# Calculated density of states near the Fermi level, Fermi velocity and density for crystals of two elements

Below are calculated density of states near the Fermi level, Fermi velocity and density for 11 crystals of two elements. Method: PBE, program: VASP 6.6.1.

| crystal | structure | DOS within 0.2 eV of the Fermi level (states/eV per atom) | mean Fermi velocity (×10⁵ m/s) | density (g/cm³) |
|---|---|---|---|---|
| RhIr | P4/mmm | 1.19 | 5.8 | 17.2 |
| Co3Pd | R-3m | 1.17 | 2.8 | 9.7 |
| RuMo | P-3m1 | 0.93 | 4.3 | 11.0 |
| InPt3 | Cu3Au type | 0.78 | 3.8 | 17.5 |
| V2H | C2/m | 0.74 | 3.3 | 5.9 |
| SnPb | CsCl type | 0.64 | 12.2 | 9.0 |
| PtSb2 | P-3m1 | 0.58 | 8.6 | 9.8 |
| AlRu | NiAs type | 0.57 | 5.6 | 7.5 |
| LaMg3 | Fm-3m | 0.52 | 5.4 | 3.3 |
| BP | NiAs type | 0.27 | 10.5 | 3.4 |
| SnPb | zinc blende | 0.22 | 7.8 | 6.7 |

Crystals with a higher density of states near the Fermi level mostly have a higher density as well, though not in every case. Co3Pd and InPt3 go against this. Co3Pd has the higher density of states near the Fermi level of the two (1.17 states/eV per atom against 0.78 states/eV per atom), yet its density is lower: 9.7 g/cm³ against 17.5 g/cm³. V2H and PtSb2 are another exception: V2H has the higher density of states near the Fermi level (0.74 states/eV per atom against 0.58 states/eV per atom), yet its density is lower (5.9 g/cm³ against 9.8 g/cm³). The highest density of states near the Fermi level belongs to RhIr (1.19 states/eV per atom), the lowest to SnPb (zinc blende) (0.22 states/eV per atom).